## Point defects in crystals that contain boron: density of states near the Fermi level and maximum atomic spin moment

Calculated values (r2SCAN, VASP) of the density of states near the Fermi level and maximum atomic spin moment are tabulated for 13 point defects in crystals that contain boron. The crystal structures had been relaxed beforehand with PBEsol.

| crystal | crystal structure | defect | DOS within 0.4 eV of the Fermi level (states/eV per atom) | max. spin moment of an atom (μB) |
|---|---|---|---|---|
| Fe6Ge2B | P-62m | Fe vacancy (13-fold site), cell of 26 atoms | 0.49 | 2.525 |
| UWB4 | Cmmm | B vacancy (site 1 of 3), cell of 23 atoms | 0.57 | 1.601 |
| Co2B | I4/mcm | Cl-doped, cell of 24 atoms | 0.77 | 1.343 |
| FeNiB2 | C2/m | N interstitial, cell of 25 atoms | 0.40 | 1.435 |
| EuB6 | Pm-3m | Sr-doped, cell of 28 atoms | 0.54 | 6.427 |
| Fe2CoNi3B6 | Amm2 | Cu-doped, cell of 24 atoms | 0.31 | 1.710 |
| CrB2 | P6/mmm | Cr vacancy, cell of 23 atoms | 0.46 | 2.109 |
| MnB2 | P6/mmm | Mn-on-B antisite, cell of 24 atoms | 0.29 | 2.656 |
| YCo4B | P6/mmm | Hf-doped, cell of 36 atoms | 0.79 | 1.762 |
| AlFe2B2 | Cmmm | 25% C | 0.27 | 1.602 |
| FeCo2B | Pnma | 25% Mn | 0.61 | 3.199 |
| Fe5SiB2 | I4/mcm | Al-doped, cell of 32 atoms | 0.55 | 2.469 |
| Mn2AlB2 | Cmmm | Fe-doped, cell of 25 atoms | 0.36 | 1.674 |

- Density of states near the Fermi level: maximum for Hf-doped YCo4B (0.79 states/eV per atom), minimum for AlFe2B2 with 25% C (0.27 states/eV per atom).
- No clear relation between the density of states near the Fermi level and the maximum atomic spin moment is seen in this table.
- Sr-doped EuB6 and Al-doped Fe5SiB2 have nearly the same density of states near the Fermi level (0.54 states/eV per atom and 0.55 states/eV per atom) but clearly different maximum atomic spin moments (6.427 μB and 2.469 μB).